Calculated density of states near the Fermi level, maximum atomic spin moment and distance to the site's neighbours for point defects in crystals that contain arsenic

Below are 10 point defects in crystals that contain arsenic. We calculated their density of states near the Fermi level, maximum atomic spin moment and distance to the site's neighbours with PBEsol, using the unnamed plane-wave code.

```
crystal	crystal structure	defect	DOS within 0.4 eV of the Fermi level (states/eV per atom)	max. spin moment of an atom (μB)	mean distance to neighbours (Å)
CaFe2As2	I4/mmm	25% Mn	0.715	1.32	2.312
CuAsS	Pnma	Mn-doped, cell of 24 atoms	0.215	3.46	2.326
BaCr2As2	I4/mmm	Mn-doped, cell of 25 atoms	0.885	2.27	2.403
TiAs	NiAs type	Co-doped, −0.8% biaxial strain in the (0001) plane, cell of 36 atoms	0.765	0.86	2.463
Ba2Mn3As2O2	I-4m2	Te-doped, cell of 36 atoms	0.419	3.41	2.631
Ti4As3	I-43d	Mn-doped, cell of 28 atoms	0.769	2.87	2.674
V3As2Se3	P-62m	Si-doped, cell of 24 atoms	0.805	0.91	2.680
LiMnAs	P4/nmm	Cu-doped, cell of 24 atoms	0.244	3.34	2.741
CeAs	rock salt	6.25% Zr	3.851	0.49	2.828
EuCd2As2	P-3m1	Ba-doped, cell of 30 atoms	0.504	6.79	3.179
```

CeAs with 6.25% Zr has the smallest maximum atomic spin moment of all entries. Ba-doped EuCd2As2 has the largest maximum atomic spin moment. Compare the maximum atomic spin moment and density of states near the Fermi level columns. Mostly, where the maximum atomic spin moment is larger, the density of states near the Fermi level is lower. Compare Mn-doped BaCr2As2 (maximum atomic spin moment 2.27 μB, density of states near the Fermi level 0.885 states/eV per atom) with Co-doped TiAs (maximum atomic spin moment 0.86 μB, density of states near the Fermi level 0.765 states/eV per atom). Mn-doped BaCr2As2 has the larger maximum atomic spin moment, yet the higher density of states near the Fermi level.